### Volume per atom and elastic constant C11 of crystals that contain indium

Listed: volume per atom and elastic constant C11 of 9 crystals that contain indium, computed with MACE-MPA-0 in MACE.

```
crystal	structure	volume per atom (Å³)	C11 (GPa)
Al3Ga2InN6	P31m	11.82	309.2
ScIn3O6	R32	12.94	264.7
Ba2InOsO6	Fm-3m	14.55	218.6
LiIn	CsCl type	19.54	39.9
Zr6InCoSb	P-62m	21.35	175.4
In4Au	I4_1/a	25.58	56.0
In5Sn	R32	27.44	33.8
CaIn2Si2	P4mm	28.38	43.7
InTlTe2	I4/mcm	35.03	28.4
```

Where the volume per atom is larger, the elastic constant C11 is usually lower. Against this trend, the elastic constant C11 of In4Au (56.0 GPa) is higher than that of LiIn (39.9 GPa), even though the volume per atom of In4Au (25.58 Å³) is larger than that of LiIn (19.54 Å³). The largest volume per atom is found for InTlTe2 (35.03 Å³), the smallest for Al3Ga2InN6 (11.82 Å³).